Results for point defects in crystals that contain oxygen, change in volume per atom and distance to the site's neighbours

For 13 point defects in crystals that contain oxygen I computed the change in volume per atom and distance to the site's neighbours with MACE-MPA-0 in MACE 0.3.16, and the results are collected in the table below.

| crystal | crystal structure | defect | change in volume (%) | mean distance to neighbours (Å) |
|---|---|---|---|---|
| ScVO4 | I4_1/amd | Se-doped, cell of 36 atoms | 4.6 | 2.28 |
| SiO2 | P1 | 12.5% Bi | 0.8 | 2.16 |
| LiNbO2 | Cmcm | 25% N, −1% biaxial strain in the (11-20) plane | 0.9 | 2.11 |
| HfO2 | P4_2/nmc | 25% N, −2% biaxial strain in the (001) plane | 0.2 | 2.07 |
| TiNiO3 | R-3 | Ga-doped, cell of 40 atoms | 0.0 | 2.04 |
| WO3 | Cmcm | 12.5% Nb | 1.0 | 1.99 |
| SiGeO4 | I4_1md | Sb-doped, cell of 36 atoms | 3.5 | 1.99 |
| SrTiO3 | cubic perovskite | Ta-doped, cell of 40 atoms | 1.4 | 1.99 |
| SrTi3Pb2O9 | P4mm | 8.33% V | 0.0 | 1.93 |
| Mg3Al2O6 | R3m | Ga-doped, cell of 44 atoms | 0.8 | 1.92 |
| CuO | P4_2/mmc | 12.5% N | -1.0 | 1.91 |
| LuNbSi2O8 | I-4m2 | Ga-doped, cell of 36 atoms | 2.0 | 1.83 |
| W3MoO12 | P4 | 8.33% N | 2.4 | 1.79 |

Of all the entries, Se-doped ScVO4 shows the largest change in volume per atom (4.6 %) and CuO with 12.5% N the smallest (-1.0 %). Sorting by distance to the site's neighbours tells little about the change in volume per atom here, as the two do not appear to be related.